**Density, band gap and mean nearest-neighbour distance calculated for crystals of three elements**

For 11 crystals of three elements, we calculated the density, band gap and mean nearest-neighbour distance with r2SCAN+D3(BJ), using GPAW. The results are collected in the table below.

| crystal | structure | density (g/cm³) | band gap (eV) | mean nearest-neighbour distance (Å) |
|---|---|---|---|---|
| LiBeBi | P6_3/mmc | 6.04 | 1.090 | 2.67 |
| MgTiS3 | P4mm | 2.29 | 1.186 | 2.32 |
| Hf3TeSe5 | P3m1 | 7.49 | 0.000 | 2.69 |
| PtSnS4 | C2/m | 5.81 | 1.010 | 2.42 |
| WMoSe4 | Cm | 8.06 | 1.036 | 2.52 |
| SnTeS | P3m1 | 5.66 | 0.000 | 2.73 |
| Mg2SeS | P3m1 | 2.75 | 3.607 | 2.47 |
| Sn2Se3S | Pc | 5.52 | 1.034 | 2.64 |
| MoTe4Br | P-1 | 6.28 | 0.961 | 2.75 |
| GaInS2 | P3m1 | 4.34 | 1.475 | 2.43 |
| LiGaC | half-Heusler | 4.84 | 1.298 | 2.15 |

As a rule, though not without exceptions, the crystals with the larger band gaps show the smaller mean nearest-neighbour distances. An example that departs from the trend is LiBeBi. Its band gap of 1.090 eV lies above the 1.010 eV of PtSnS4, yet its mean nearest-neighbour distance is larger: 2.67 Å against 2.42 Å. A mean band gap of 0.320 eV is found for the 3 crystals that contain tellurium, compared with 1.467 eV for the rest.